### Computed distance to the site's neighbours and maximum gap near the Fermi level of some hafnium-doped crystals

The table below lists the distance to the site's neighbours and maximum gap near the Fermi level of 10 hafnium-doped crystals, as calculated with PBEsol in VASP 6.6.1.

| crystal | crystal structure | defect | mean distance to neighbours (Å) | max. gap near the Fermi level (eV) |
|---|---|---|---|---|
| ZrSeS2 | – | Hf-doped, sheet, cell of 32 atoms | 2.6735 | 0.7 |
| Al2InP3 | Cm | Hf-doped, cell of 36 atoms | 2.4987 | 1.5 |
| Sc2SO2 | P6_3/mmc | Hf-doped, cell of 30 atoms | 2.0696 | 1.9 |
| BaSrZrTiO6 | I-4 | Hf-doped, cell of 40 atoms | 2.0710 | 2.5 |
| BaZrO3 | cubic perovskite | Hf-doped, cell of 40 atoms | 2.0810 | 3.1 |
| YTaO4 | P2_1 | Hf-doped, cell of 24 atoms | 2.1554 | 3.4 |
| Sc2TaNbO8 | P2 | Hf-doped, cell of 24 atoms | 2.0756 | 3.7 |
| SiO2 | P4_2/mnm | Hf-doped, cell of 24 atoms | 1.9961 | 3.9 |
| Zr3SiO8 | P-43m | Hf-doped, cell of 48 atoms | 1.9782 | 4.0 |
| YAl3O6 | R3 | Hf-doped, cell of 40 atoms | 2.0653 | 4.6 |

- There is a tendency for distance to the site's neighbours and maximum gap near the Fermi level to run in opposite directions: a larger distance to the site's neighbours generally comes with a smaller maximum gap near the Fermi level.
- An exception is Hf-doped YTaO4: its distance to the site's neighbours is larger than that of Hf-doped Sc2SO2 (2.1554 Å against 2.0696 Å), yet its maximum gap near the Fermi level is larger (3.4 eV against 1.9 eV).
- With a distance to the site's neighbours of 2.0696 Å, Hf-doped Sc2SO2 is very close to Hf-doped YAl3O6, at 2.0653 Å. The maximum gap near the Fermi level is another matter: 1.9 eV for Hf-doped Sc2SO2, 4.6 eV for Hf-doped YAl3O6.
- Of all the crystals listed, Hf-doped YAl3O6 has the largest maximum gap near the Fermi level (4.6 eV) and Hf-doped ZrSeS2 the smallest (0.7 eV).